**Calculated defect formation energy and maximum gap near the Fermi level of point defects in crystals that contain indium**

For 8 point defects in crystals that contain indium, the defect formation energy and maximum gap near the Fermi level were calculated with PBEsol, using VASP, and are collected in the table below.

```
crystal     crystal structure                                                                     defect  defect formation energy (eV)  max. gap near the Fermi level (eV)
AlInO3               P6_3/mmc                                        In-on-Al antisite, cell of 30 atoms                          3.99                               2.119
AlGa2InO6                  Cm                          Al-on-Ga antisite (6-fold site), cell of 30 atoms                         -2.91                               1.897
InGaZnO4                  R3m                                        Ga-on-Zn antisite, cell of 28 atoms                         -0.32                               1.243
ScAlIn2N4                Cmmm                                        In-on-Al antisite, cell of 32 atoms                          2.43                               1.052
Al2GaIn2N5                R3m                          Al-on-In antisite (site 1 of 2), cell of 30 atoms                         -3.32                               0.790
ScInN2                   P3m1  In interstitial, −1% biaxial strain in the (0001) plane, cell of 37 atoms                          5.36                               0.595
InAlSb2                   R3m                                        Al-on-In antisite, cell of 28 atoms                         -0.13                               0.482
InCu7O4                  C2/m                                 Cu vacancy (site 2 of 4), cell of 23 atoms                          0.41                               0.324
```

Sorting the crystals by defect formation energy leaves the maximum gap near the Fermi level without any clear order, so the two appear unrelated in this set. A mean maximum gap near the Fermi level of 1.396 eV is found for the 4 crystals that contain oxygen, against 0.730 eV for the remaining ones. No crystal in the table has a maximum gap near the Fermi level above that of the In-on-Al antisite in AlInO3, which is 2.119 eV, and none has one below that of the Cu vacancy in InCu7O4, which is 0.324 eV.

The defects are neutral, and their energies are for atoms exchanged with the pure elements.